# Density, band gap and volume per atom in crystals of space group P3_121

The table lists the density, band gap and volume per atom of 14 crystals of space group P3_121, calculated with PBE in VASP. The column for mean atomic mass is derived from the formula and does not depend on the calculations.

```
crystal  density (g/cm³)  band gap (eV)  mean atomic mass (u)  volume per atom (Å³)
BeH2                 0.8           5.82                  3.68                  7.77
VO2                  2.4           0.00                 27.65                 18.78
FePO4                2.8           1.18                 25.14                 14.96
BPO4                 2.9           7.00                 17.63                 10.00
NiPO4                3.1           0.23                 25.61                 13.78
AlAsO4               3.1           3.87                 27.65                 14.58
AlSbO4               3.6           2.64                 35.46                 16.39
BAsO4                3.8           3.86                 24.95                 10.89
ZnS                  4.9           0.00                 48.72                 16.66
AlBiO4               5.0           1.22                 49.99                 16.70
CdTe                 6.2           0.00                120.00                 32.29
HgTe                 8.1           0.59                164.09                 33.75
HgS                  8.7           0.00                116.33                 22.16
HgO                  9.7           1.40                108.29                 18.49
```

The data show a tendency for the volume per atom to be smaller in crystals whose band gap is larger. The tendency does not hold for HgO relative to NiPO4: with 1.40 eV against 0.23 eV, HgO has the larger band gap, but its volume per atom of 18.49 Å³ is larger than that of NiPO4, 13.78 Å³. HgTe and ZnS do not follow the tendency either. The band gap of HgTe (0.59 eV) is larger than that of ZnS (0.00 eV), and the volume per atom of HgTe (33.75 Å³) is nevertheless larger than that of ZnS (16.66 Å³).